For 8 crystals that contain fluorine the calculated lattice thermal conductivity at 300 K and effective hole mass are given below. The calculations used PBEsol and were run in VASP.

| crystal | lattice thermal conductivity at 300 K (W/(m K)) | hole mass (mₑ) |
|---|---|---|
| K3TeF (Pm-3m) | 0.9 | 0.65 |
| SrClF (P4/nmm) | 3.1 | 1.44 |
| CsBe2BO3F2 (R32) | 3.3 | 2.48 |
| RbBe2BO3F2 (R32) | 3.4 | 2.51 |
| CsMgF3 (cubic perovskite) | 3.6 | 1.24 |
| CdF2 (fluorite) | 4.2 | 2.74 |
| CaF2 (fluorite) | 9.6 | 1.90 |
| MgF2 (rutile) | 20.2 | 2.92 |

Crystals with a larger effective hole mass tend to have a higher lattice thermal conductivity at 300 K as well, though not in every case. The tendency does not hold for CsBe2BO3F2 and CsMgF3. Although CsBe2BO3F2 has the larger effective hole mass, 2.48 mₑ compared with 1.24 mₑ, its lattice thermal conductivity at 300 K of 3.3 W/(m K) is lower than the 3.6 W/(m K) of CsMgF3.